The table contains 7 crystals that contain titanium together with their maximum zone-centre phonon frequency without LO shift and mean nearest-neighbour distance, which were calculated with PBE in VASP 6.6.1.

| crystal | max. phonon at Γ, no LO shift (cm⁻¹) | mean nearest-neighbour distance (Å) |
|---|---|---|
| TiMo3 (Pm-3n) | 279 | 2.60 |
| BaTiO3 (R-3) | 662 | 2.06 |
| Ti2NiPtSi2 (Pmc2_1) | 412 | 2.43 |
| TiGeO3 (R-3) | 665 | 1.92 |
| TiAgPd2 (Pmmn) | 216 | 2.79 |
| TiSiO4 (R-3m) | 1103 | 1.70 |
| Ba2ZrTiO6 (Fm-3m) | 740 | 2.20 |

Crystals with a larger mean nearest-neighbour distance tended to have a lower maximum zone-centre phonon frequency without LO shift. An exception to this was Ba2ZrTiO6: its mean nearest-neighbour distance (2.20 Å) was larger than that of BaTiO3 (2.06 Å), but its maximum zone-centre phonon frequency without LO shift (740 cm⁻¹) was higher than that of BaTiO3 (662 cm⁻¹). At the top end, the mean nearest-neighbour distance of TiAgPd2 was 2.79 Å. At the bottom end was TiSiO4, with a mean nearest-neighbour distance of 1.70 Å.